Single layers: calculated ionisation energy, electron affinity, band gap and mean nearest-neighbour distance

Calculations with revPBE in GPAW 26.7.0 give the ionisation energy, electron affinity, band gap and mean nearest-neighbour distance listed below for 10 single layers.

| crystal | ionisation energy (eV) | electron affinity (eV) | band gap (eV) | mean nearest-neighbour distance (Å) |
|---|---|---|---|---|
| Sb2Te3 | 5.0 | 4.3 | 0.650 | 3.066 |
| SnTe | 4.2 | 3.3 | 0.860 | 2.939 |
| MoTe2 | 4.8 | 3.8 | 1.033 | 2.741 |
| ZrSe2 | 5.6 | 5.0 | 0.581 | 2.716 |
| ZrSnS4 | 6.6 | 6.2 | 0.383 | 2.581 |
| PtSe2 | 5.7 | 4.3 | 1.364 | 2.541 |
| TiS2 | 5.8 | 5.6 | 0.148 | 2.444 |
| ZnAl2Se4 | 4.7 | 3.7 | 1.055 | 2.431 |
| ZnAl2S4 | 5.1 | 3.4 | 1.757 | 2.287 |
| WO2 | 6.2 | 4.9 | 1.366 | 2.059 |

- The electron affinity is largest for ZrSnS4, at 6.2 eV, and smallest for SnTe, at 3.3 eV.
- On the whole, a higher ionisation energy goes together with a larger electron affinity in this table.
- One exception concerns ZnAl2S4 and MoTe2. The ionisation energy is higher for ZnAl2S4 (5.1 eV) than for MoTe2 (4.8 eV), while the electron affinity of ZnAl2S4, at 3.4 eV, is smaller than that of MoTe2, at 3.8 eV.